This table brings together 6 iron-doped crystals and their density of states near the Fermi level, distance to the site's neighbours and maximum atomic spin moment. The numbers come from LDA calculations run in the unnamed code.

```
crystal   crystal structure                             defect  DOS within 0.4 eV of the Fermi level (states/eV per atom)  mean distance to neighbours (Å)  max. spin moment of an atom (μB)
CuC2S2N2                  –  Fe-doped, sheet, cell of 35 atoms                                                       0.33                            1.810                              0.73
CoO                    R-3m         Fe-doped, cell of 28 atoms                                                       0.73                            2.077                              3.06
MnZnS2               P4/mmm         Fe-doped, cell of 32 atoms                                                       0.47                            2.403                              3.62
Cr5Te8                 C2/m         Fe-doped, cell of 26 atoms                                                       0.57                            2.586                              2.56
Rh                      fcc         Fe-doped, cell of 27 atoms                                                       1.29                            2.625                              2.30
CdPbTe2                R-3m         Fe-doped, cell of 28 atoms                                                       0.32                            2.794                              3.05
```

For these crystals, the distance to the site's neighbours and the maximum atomic spin moment appear to vary independently of each other. No crystal here goes above the distance to the site's neighbours of Fe-doped CdPbTe2, which is 2.794 Å, or below that of Fe-doped CuC2S2N2, which is 1.810 Å.